The calculations covered 9 films with (001) faces. They were done in CP2K with PBE+D3. The table records the electron affinity, minimum direct gap and ionisation energy for each. We did not relax the structures here. That had been done earlier with PBE.

| crystal | crystal structure | film | electron affinity (eV) | minimum direct gap (eV) | ionisation energy (eV) |
|---|---|---|---|---|---|
| Si5Se2O8(001) | – | 9 Å, Se at the surface | 4.061 | 2.4 | 6.43 |
| ZnAs(001) | Pbca | 11.5 Å | 4.119 | 0.7 | 4.69 |
| Si5S2O8(001) | – | 9 Å, S at the surface | 4.244 | 2.9 | 7.07 |
| SiO2(001) | – | 9 Å, O at the surface | 4.603 | 3.5 | 8.11 |
| SiGeO4(001) | P2_1 | 14.3 Å | 5.485 | 2.7 | 8.17 |
| KClO4(001) | Pnma | 3.7 Å | 1.827 | 5.4 | 7.22 |
| AlPO4(001) | P2_1 | 13.5 Å | 3.323 | 4.5 | 7.82 |
| AgP2(001) | P2_1/c | 18.1 Å | 4.997 | 0.4 | 5.27 |
| Si5Te2O8(001) | – | 9 Å, Te at the surface | 4.046 | 1.6 | 5.56 |

- A higher ionisation energy generally went with a larger minimum direct gap. This was a tendency, not a strict rule.
- SiGeO4(001) went against this. Its ionisation energy was higher than that of KClO4(001) (8.17 eV against 7.22 eV). Yet its minimum direct gap was smaller: 2.7 eV against 5.4 eV.
- The highest ionisation energy belonged to SiGeO4(001). It came to 8.17 eV. The lowest belonged to ZnAs(001), at 4.69 eV.